Crystals that contain nitrogen: calculated Fermi velocity and formation energy

Calculations with LDA in VASP 6.6.1 yielded the Fermi velocity and formation energy of 10 crystals that contain nitrogen, which are listed below. The values of the mean atomic mass derive from the formula of each crystal, not from the calculations.

```
crystal	structure	mean atomic mass (u)	mean Fermi velocity (×10⁵ m/s)	formation energy (eV/atom)
HfTaN2	P4/mmm	97	10.3	-1.7512
TaVN2	P4/mmm	65	5.0	-1.3514
ZrTiSiN	R3m	45	4.8	-1.3230
LaN2	I4/mmm	56	4.7	-1.2619
Ta2N	R-3m	125	4.3	-1.0002
ZrTi2N	Cmmm	50	3.7	-1.2265
ZrVSiN	R3m	46	3.3	-1.0553
TiMoN2	P-6m2	43	2.8	-1.3853
CrMoN2	P-6m2	44	2.7	-0.6470
CdSnN2	R3m	65	1.9	0.1340
```

Of all entries, HfTaN2 shows the highest Fermi velocity, 10.3 ×10⁵ m/s, and CdSnN2 the lowest, 1.9 ×10⁵ m/s. Crystals with a higher Fermi velocity tend to have a lower formation energy. Not all crystals follow this pattern. The Fermi velocity is higher for LaN2 (4.7 ×10⁵ m/s) than for TiMoN2 (2.8 ×10⁵ m/s), whereas the formation energy of LaN2 (-1.2619 eV/atom) is higher than that of TiMoN2 (-1.3853 eV/atom). The mean Fermi velocity is 6.5 ×10⁵ m/s for the 3 crystals that contain tantalum and 3.4 ×10⁵ m/s for the rest of the set.